**Calculated values of electron affinity and minimum direct gap for films that contain silver**

I computed the electron affinity and minimum direct gap of 6 films that contain silver at the HSE06 level with the unnamed code, and the table below summarizes the values. All calculations used structures that had previously been relaxed with PBEsol.

| crystal | crystal structure | film | electron affinity (eV) | minimum direct gap (eV) |
|---|---|---|---|---|
| GaAgBrN(11-20) | R3m | 10.0 Å | 5.4 | 1.580 |
| ZrInAgTe3(010) | P2_1/m | 4.1 Å | 4.1 | 1.670 |
| In2CuAgS4(100) | I-4 | 5.6 Å | 4.0 | 1.718 |
| CoAgO2(11-20) | P6_3/mmc | 7.1 Å | 3.9 | 1.855 |
| CuAgI2(11-20) | P3m1 | 10.8 Å | 3.2 | 2.713 |
| Na3LiAgBr2Cl3(100) | Imm2 | 7.9 Å | 2.5 | 4.126 |

In this set, the electron affinity is largest for GaAgBrN(11-20) and smallest for Na3LiAgBr2Cl3(100). If I rank the crystals by their electron affinity, the ranking by minimum direct gap is exactly the opposite.